Results for crystals that contain iron: density, volume per atom and formation energy

The table below lists density, volume per atom and formation energy for 7 crystals that contain iron, all calculated with PET-OMat-S in UPET 0.3.1.

| crystal | structure | density (g/cm³) | volume per atom (Å³) | formation energy (eV/atom) |
|---|---|---|---|---|
| ZnFeSb2 | P-3m1 | 7.73 | 19.59 | 0.0227 |
| Fe7Pt | Cmmm | 9.85 | 12.35 | 0.0201 |
| FePd6Pt | Cmcm | 12.31 | 14.99 | -0.0750 |
| Fe5Co3Pt2 | R-3m | 11.08 | 12.68 | -0.0381 |
| MnFe3 | P4/mmm | 8.22 | 11.24 | 0.0399 |
| MnFePd2 | Pmmm | 10.44 | 12.87 | -0.0813 |
| FeAuPd6 | P4/mmm | 12.10 | 15.29 | -0.1037 |

In most cases a higher density goes along with a lower formation energy. Compare FePd6Pt with MnFePd2: FePd6Pt has the higher density, 12.31 g/cm³ against 10.44 g/cm³, and still its formation energy is higher, -0.0750 eV/atom against -0.0813 eV/atom.